The following values of density of states near the Fermi level, Fermi velocity and volume per atom were obtained by calculation for 6 crystals of three elements. All calculations used PBE as implemented in VASP.

```json
[
  {"crystal": "Co2NiMo", "structure": "Pmm2", "DOS within 0.2 eV of the Fermi level (states/eV per atom)": 1.2, "mean Fermi velocity (×10⁵ m/s)": 2.43, "volume per atom (Å³)": 11.923},
  {"crystal": "Ti2BrN", "structure": "P-6m2", "DOS within 0.2 eV of the Fermi level (states/eV per atom)": 0.6, "mean Fermi velocity (×10⁵ m/s)": 2.52, "volume per atom (Å³)": 13.759},
  {"crystal": "MnMoN2", "structure": "P-6m2", "DOS within 0.2 eV of the Fermi level (states/eV per atom)": 0.5, "mean Fermi velocity (×10⁵ m/s)": 1.71, "volume per atom (Å³)": 9.607},
  {"crystal": "ZnCuS2", "structure": "P3m1", "DOS within 0.2 eV of the Fermi level (states/eV per atom)": 0.5, "mean Fermi velocity (×10⁵ m/s)": 3.68, "volume per atom (Å³)": 18.995},
  {"crystal": "NbCrN2", "structure": "Pmm2", "DOS within 0.2 eV of the Fermi level (states/eV per atom)": 0.5, "mean Fermi velocity (×10⁵ m/s)": 2.56, "volume per atom (Å³)": 9.681},
  {"crystal": "InBiN2", "structure": "P4/mmm", "DOS within 0.2 eV of the Fermi level (states/eV per atom)": 0.2, "mean Fermi velocity (×10⁵ m/s)": 6.82, "volume per atom (Å³)": 15.304}
]
```

The largest volume per atom in the table is that of ZnCuS2, at 18.995 Å³, and the smallest is that of MnMoN2, at 9.607 Å³. As a tendency, the crystals whose volume per atom is larger also show a higher Fermi velocity. Co2NiMo and NbCrN2 do not follow the tendency. The volume per atom is 11.923 Å³ for Co2NiMo and 9.681 Å³ for NbCrN2, so larger for Co2NiMo, while the Fermi velocity of Co2NiMo (2.43 ×10⁵ m/s) is lower than that of NbCrN2 (2.56 ×10⁵ m/s).

With PBE, calculated volumes are usually a little too large, and the densities correspondingly a little too small.